We calculated the minimum direct gap and volume per atom of 11 crystals that contain aluminium with RPBE, using SIESTA 5.4.2, and the results are listed below. RPBE usually gives volumes slightly larger than measured ones, and so densities slightly too low.

| crystal | structure | minimum direct gap (eV) | volume per atom (Å³) |
|---|---|---|---|
| ZnAl4CdO8 | F-43m | 3.112 | 10.591 |
| LiAlO2 | P4_12_12 | 4.519 | 11.113 |
| LaAlO3 | cubic perovskite | 3.693 | 11.284 |
| LaAlO3 | R-3c | 3.995 | 11.361 |
| ScAlCu2O4 | P-3m1 | 2.159 | 11.969 |
| ScAlN2 | P3m1 | 3.239 | 12.774 |
| AlIn2N3 | Cmc2_1 | 0.908 | 14.383 |
| KAlO2 | Fd-3m | 3.091 | 16.908 |
| Al2GaAs2P | P3m1 | 1.294 | 23.512 |
| GaAlAs2 | R3m | 0.704 | 24.610 |
| Al2SbP | P3m1 | 0.245 | 25.893 |

Crystals with a larger volume per atom tend to have a smaller minimum direct gap, though not in every case. The tendency does not hold for LaAlO3 (R-3c) and ZnAl4CdO8. The volume per atom of LaAlO3 (R-3c) is 11.361 Å³ and that of ZnAl4CdO8 is 10.591 Å³, but the minimum direct gap of LaAlO3 (R-3c) (3.995 eV) is larger than that of ZnAl4CdO8 (3.112 eV). Averaged over the 6 crystals that contain oxygen, the volume per atom is 12.204 Å³, compared with 20.234 Å³ for the rest. Al2SbP comes out on top in volume per atom, at 25.893 Å³, while ZnAl4CdO8 sits at the bottom with 10.591 Å³.